## Computed band gaps for crystals of space group P3m1 that contain nitrogen

We calculated the band gaps of 14 crystals of space group P3m1 that contain nitrogen with revPBE, using SIESTA, and collected the results in the table. The crystal structures were relaxed beforehand with another method, PBEsol. You can get the mean atomic mass from the formula alone, without any calculation of the crystal.

| crystal | mean atomic mass (u) | band gap (eV) |
|---|---|---|
| B2PN | 16.65 | 0.4 |
| ScAlN2 | 24.99 | 3.3 |
| GaAl3N4 | 25.84 | 3.5 |
| Al7InN8 | 25.98 | 1.6 |
| GaAlN2 | 31.18 | 3.1 |
| Al3InN4 | 31.47 | 1.6 |
| YAl3Ga2N6 | 32.78 | 0.6 |
| ScAlInN3 | 38.13 | 1.7 |
| YScGaN3 | 40.93 | 0.8 |
| InAlN2 | 42.45 | 0.9 |
| YScInN3 | 48.45 | 1.2 |
| TaNbVN3 | 61.14 | 0.0 |
| Zr3Hf2NbN6 | 67.30 | 0.0 |
| In2AsN | 79.64 | 0.0 |

In most cases a crystal with a larger band gap than another has a lower mean atomic mass. An exception is ScAlInN3: its band gap is larger than that of B2PN (1.7 eV against 0.4 eV), yet its mean atomic mass is higher (38.13 u against 16.65 u). Take the 8 crystals that contain aluminium. Their mean band gap is 2.0 eV, against 0.4 eV for the others.

Band gaps calculated with revPBE are usually smaller than measured ones.